Table of density and volume per atom for crystals of two elements

The density and volume per atom given below were computed for 8 crystals of two elements at the WC level, with SIESTA used for all runs.

| crystal | structure | density (g/cm³) | volume per atom (Å³) |
|---|---|---|---|
| ZrSe2 | Pca2_1 | 6.102 | 22.60 |
| Si11Pb | P3m1 | 3.297 | 21.66 |
| KCl | rock salt | 2.040 | 30.34 |
| ZnS | NiAs type | 4.933 | 16.40 |
| PtSn2 | fluorite | 10.449 | 22.91 |
| CaO2 | C2/c | 3.271 | 12.20 |
| NaPt2 | cubic Laves | 13.028 | 17.55 |
| CaO | rock salt | 3.428 | 13.58 |

The largest volume per atom in the table is found for KCl (30.34 Å³), and the smallest volume per atom for CaO2 (12.20 Å³). The values of density show no clear dependence on volume per atom here. Density is the mean atomic mass divided by the volume per atom. With the mass in u and the volume in Å³, the quotient is multiplied by 1.6605 to obtain g/cm³.